## Calculated mean nearest-neighbour distance and band gap of sheets that contain sulfur

Calculations with PBE in CP2K 2026.2 give the mean nearest-neighbour distance and band gap of the 10 sheets that contain sulfur listed here.

```
crystal,mean nearest-neighbour distance (Å),band gap (eV)
Ta2Nb2Te4Se3S,2.621,0.0
In2Te2S,2.894,0.0
W2MoSe3S3,2.456,1.6
NbWSe3S,2.507,0.0
Hf3Te2SeS3,2.638,0.4
NbReW2S8,2.410,1.5
ZrSnS4,2.578,0.2
ZrHfSeS5,2.382,1.0
W3Se2S4,2.443,1.8
Zr2SnTeSe3S2,2.666,0.0
```

- The 4 crystals that contain tungsten have a mean band gap of 1.2 eV, compared with 0.3 eV for the others.
- The band gap and the mean nearest-neighbour distance broadly move in opposite directions: where the band gap is larger, the mean nearest-neighbour distance is mostly smaller.
- The trend does not hold everywhere. Compared with NbWSe3S, Hf3Te2SeS3 has a larger band gap (0.4 eV against 0.0 eV), but its mean nearest-neighbour distance is larger (2.638 Å against 2.507 Å).